# Effective electron mass and minimum direct gap for a set of crystals that contain lead

For 15 crystals that contain lead, the table gives effective electron mass and minimum direct gap. The values come from r2SCAN+rVV10 calculations that I run in VASP. The geometries are those relaxed with rev-vdW-DF2, a separate step with another method. The mean atomic mass is taken from the formula, not from the calculations.

| crystal | electron mass (mₑ) | mean atomic mass (u) | minimum direct gap (eV) |
|---|---|---|---|
| TaPb2SbO6 (Pmm2) | 0.51 | 81.3 | 1.298 |
| TaInPb2O6 (Pmm2) | 0.39 | 80.6 | 3.126 |
| Pb2SO (P-4m2) | 0.14 | 115.6 | 0.735 |
| MgPbO2 (P4mm) | 0.56 | 65.9 | 2.664 |
| NbInPb2O6 (Pmm2) | 0.45 | 71.8 | 2.870 |
| TaPb2BiO6 (Pmm2) | 0.54 | 90.0 | 1.835 |
| CdPb3O4 (P4mm) | 0.48 | 99.8 | 1.905 |
| SnPb2Te2Se (P3m1) | 0.14 | 144.5 | 0.567 |
| InPb2PO6 (Pmm2) | 0.32 | 65.6 | 1.722 |
| Pb2Bi2Se5 (P-3m1) | 0.17 | 136.4 | 0.632 |
| BePb4Se4S (I4mm) | 0.34 | 118.6 | 0.960 |
| GePbO2 (P4/nmm) | 0.37 | 78.0 | 1.867 |
| Pb4TeSe2S (Pm) | 0.15 | 143.3 | 0.355 |
| Pb3SeO6 (P2_1/m) | 1.13 | 79.7 | 2.613 |
| Pb4Se3S (Pmm2) | 0.16 | 137.2 | 1.136 |

On the whole, the minimum direct gap falls as the mean atomic mass rises: where the mean atomic mass is higher, the minimum direct gap tends to be smaller. Against this tendency, TaInPb2O6 has a higher mean atomic mass than InPb2PO6 (80.6 u against 65.6 u) and yet a larger minimum direct gap (3.126 eV against 1.722 eV). Compare TaPb2SbO6 and TaInPb2O6. Their mean atomic mass is nearly equal, 81.3 u against 80.6 u, yet the minimum direct gap is 1.298 eV for the one and 3.126 eV for the other.